Below, the defect formation energy, outward shift of the neighbours and maximum shift of a host atom of 7 point defects in crystals that contain phosphorus are shown. These values were obtained from SevenNet-0 calculations in SevenNet.

| crystal | crystal structure | defect | defect formation energy (eV) | mean outward shift of neighbours (Å) | max. shift of a host atom (Å) |
|---|---|---|---|---|---|
| Al4GaAsP4 | Cm | P vacancy (site 1 of 4), cell of 29 atoms | 3.745 | -0.32 | 0.349 |
| TaNbP2 | Imm2 | P vacancy (next to 2 Nb and 4 Ta), cell of 35 atoms | 2.954 | -0.04 | 0.069 |
| Al2Ga2As3P | Pm | Al vacancy (next to 4 As), cell of 31 atoms | 2.481 | -0.30 | 0.308 |
| CaAgP | P-62m | P vacancy (next to 6 Ag and 3 Ca), cell of 26 atoms | 1.225 | 0.01 | 0.130 |
| GaInSbP | P222_1 | In-on-Sb antisite, cell of 32 atoms | 0.748 | -0.01 | 0.176 |
| Rb6AsP | P-6m2 | Rb vacancy (next to 1 As, 3 P and 7 Rb), cell of 23 atoms | 0.143 | -0.14 | 0.608 |
| In4SbP3 | P-43m | P-on-Sb antisite, cell of 32 atoms | -0.439 | -0.20 | 0.200 |

The outward shift of the neighbours ranges from -0.32 Å for the P vacancy in Al4GaAsP4 to 0.01 Å for the P vacancy in CaAgP. Crystals with a larger outward shift of the neighbours mostly have a smaller maximum shift of a host atom. This is a tendency, not a strict rule.

One exception is the Rb vacancy in Rb6AsP compared with the Al vacancy in Al2Ga2As3P: the Rb vacancy in Rb6AsP has the larger outward shift of the neighbours of the two (-0.14 Å against -0.30 Å), yet its maximum shift of a host atom is larger (0.608 Å against 0.308 Å). Averaged over the 3 crystals that contain arsenic, the outward shift of the neighbours is -0.25 Å. Averaged over the others, it is -0.06 Å.